Here 10 point defects in crystals that contain sodium appear with their gap between filled and empty levels and maximum atomic spin moment, each computed with r2SCAN using the unnamed plane-wave code. We take the crystal structures from an earlier relaxation with PBEsol.

```
crystal     crystal structure                                      defect  gap between filled and empty levels (eV)  max. spin moment of an atom (μB)
NaV3O8                 P2_1/m   O vacancy (site 1 of 8), cell of 47 atoms                                     0.000                              0.29
NaCu7O4                  C2/m                   F-doped, cell of 24 atoms                                     0.000                              0.12
Na2AlNiF7                Imma                Al vacancy, cell of 43 atoms                                     0.000                              1.15
PaNa3F8                I4/mmm                 F vacancy, cell of 23 atoms                                     0.000                              0.54
Na4TiP2O9                Cmme                  Mg-doped, cell of 32 atoms                                     0.000                              0.43
Na2Cu2TeO6               C2/m         Na-on-Cu antisite, cell of 33 atoms                                     0.433                              0.65
Na6MnCl8                Fm-3m  Cl vacancy (6-fold site), cell of 29 atoms                                     0.438                              4.44
NaLiAsPN4                 I-4                   S-doped, cell of 32 atoms                                     0.544                              0.16
Na3VO4                  I-42m                 V vacancy, cell of 31 atoms                                     0.912                              0.19
Na2WO4                 spinel                 W vacancy, cell of 55 atoms                                     2.462                              1.37
```

Nearly equal gaps between filled and empty levels, 0.433 eV for the Na-on-Cu antisite in Na2Cu2TeO6 and 0.438 eV for the Cl vacancy in Na6MnCl8, come with maximum atomic spin moments that differ clearly, 0.65 μB and 4.44 μB. Knowing the gap between filled and empty levels tells us little about the maximum atomic spin moment here.